## Calculated longitudinal speed of sound and elastic constant C13 of crystals that contain cadmium

The longitudinal speed of sound and elastic constant C13 given here for 12 crystals that contain cadmium come from PBE calculations in CP2K 2026.2.

\begin{tabular}{lrr}
\hline
crystal & longitudinal speed of sound (km/s) & C13 (GPa) \\
\hline
CaCd2P2 (P-3m1) & 4.7 & 31 \\
MnCdS2 (P-3m1) & 4.6 & 50 \\
CdHg2Te3 (P3m1) & 2.8 & 22 \\
AlInCdO4 (R3m) & 5.8 & 112 \\
CdPtS2 (P4/mmm) & 4.2 & 45 \\
CdSiAs2 (I-42d) & 4.6 & 46 \\
GaInCdSe4 (I-4) & 3.2 & 22 \\
ZnCdTe2 (R3m) & 3.4 & 25 \\
CdHg2S3 (P3m1) & 3.4 & 35 \\
CdHg2Se3 (P3m1) & 3.0 & 29 \\
CdPbTeSe (R3m) & 3.1 & 33 \\
Cd2TeSe (P-4m2) & 3.3 & 34 \\
\hline
\end{tabular}

The highest longitudinal speed of sound belongs to AlInCdO4 (5.8 km/s), the lowest longitudinal speed of sound to CdHg2Te3 (2.8 km/s). A higher longitudinal speed of sound tends to go with a higher elastic constant C13. CaCd2P2 and CdPtS2 run against the tendency. CaCd2P2 has the higher longitudinal speed of sound, 4.7 km/s against 4.2 km/s, yet the lower elastic constant C13, 31 GPa against 45 GPa.